Listed below are the formation energy, density and mean nearest-neighbour distance of 14 crystals of space group Im-3. All values were obtained from PBE calculations in VASP.

| crystal | formation energy (eV/atom) | density (g/cm³) | mean nearest-neighbour distance (Å) |
|---|---|---|---|
| Al12Mo | −0.12 | 3.20 | 2.7326 |
| NiSb3 | −0.14 | 7.11 | 2.5883 |
| CaFe4Sb12 | −0.16 | 7.37 | 2.6076 |
| SrFe4Sb12 | −0.17 | 7.51 | 2.6177 |
| BaFe4Sb12 | −0.19 | 7.65 | 2.6296 |
| RhSb3 | −0.39 | 7.57 | 2.6421 |
| LaRu4As12 | −0.48 | 7.52 | 2.5142 |
| CoP3 | −0.53 | 4.39 | 2.2224 |
| LaRu4P12 | −0.71 | 5.71 | 2.3659 |
| CaMn4Cu3O12 | −1.52 | 5.60 | 1.9542 |
| V4Mn3PbO12 | −1.98 | 6.07 | 2.0115 |
| WO3 | −2.14 | 6.83 | 1.9172 |
| CaV4Mn3O12 | −2.21 | 4.86 | 2.0039 |
| CaTi4Cu3O12 | −2.31 | 4.91 | 2.0127 |

The mean nearest-neighbour distance tends to increase with the formation energy: crystals whose formation energy is higher mostly have a larger mean nearest-neighbour distance. Compared with RhSb3, NiSb3 has a higher formation energy (−0.14 eV/atom against −0.39 eV/atom) and nevertheless a smaller mean nearest-neighbour distance (2.5883 Å against 2.6421 Å). In the series CaFe4Sb12 2.6076 Å, SrFe4Sb12 2.6177 Å, BaFe4Sb12 2.6296 Å, one element is replaced by the next member down its group, and the mean nearest-neighbour distance increases at each step. With 2.7326 Å, the mean nearest-neighbour distance of Al12Mo is the largest in the set. With 1.9172 Å, that of WO3 is the smallest.